## Minimum direct gap, longitudinal speed of sound and bulk modulus, computed for crystals with the zinc-blende structure

This table contains 12 crystals with the zinc-blende structure with their minimum direct gap, longitudinal speed of sound and bulk modulus, calculated with PBEsol in VASP.

| crystal | minimum direct gap (eV) | longitudinal speed of sound (km/s) | bulk modulus (GPa) |
|---|---|---|---|
| GeC | 3.4 | 8.115 | 186 |
| AlP | 3.2 | 7.929 | 87 |
| TiC | 0.4 | 7.517 | 173 |
| BSb | 2.6 | 5.995 | 106 |
| SiSn | 0.6 | 4.985 | 61 |
| YP | 1.5 | 4.521 | 59 |
| BaO | 3.6 | 3.649 | 54 |
| YSb | 1.3 | 3.152 | 40 |
| AgBr | 0.9 | 2.785 | 37 |
| AgI | 1.2 | 2.711 | 34 |
| CsF | 5.3 | 2.352 | 17 |
| CsCl | 4.8 | 2.095 | 10 |

Crystals with a higher bulk modulus tend to have a higher longitudinal speed of sound. One exception: bulk modulus is 173 GPa for TiC and 87 GPa for AlP, while longitudinal speed of sound is 7.517 km/s for TiC and 7.929 km/s for AlP, so the longitudinal speed of sound of TiC is lower despite its higher bulk modulus. Bulk modulus: maximum 186 GPa for GeC, minimum 10 GPa for CsCl.